### Crystals of the CsCl type and their calculated volume per atom and density

For 8 crystals of the CsCl type, the table gives the volume per atom and density as obtained from HSE06 calculations carried out with VASP. The mean atomic mass in the table is not a result of the calculations but follows directly from the chemical formula.

```
crystal  volume per atom (Å³)  density (g/cm³)  mean atomic mass (u)
RbAu                     37.6            6.233                 141.2
CsI                      49.9            4.325                 129.9
SnSe                     24.6            6.666                  98.8
CdSe                     22.1            7.206                  95.7
TiSe                     16.1            6.525                  63.4
BAs                      11.9            5.982                  42.9
TiAl                     15.9            3.904                  37.4
SiO                      10.9            3.355                  22.0
```

The volume per atom ranges from 10.9 Å³ for SiO to 49.9 Å³ for CsI. Crystals with a higher mean atomic mass tend to have a larger volume per atom as well, although the trend is not without exceptions. The trend does not hold for RbAu and CsI. With 141.2 u, RbAu has the higher mean atomic mass (against 129.9 u for CsI), but its volume per atom is smaller: 37.6 Å³ against 49.9 Å³.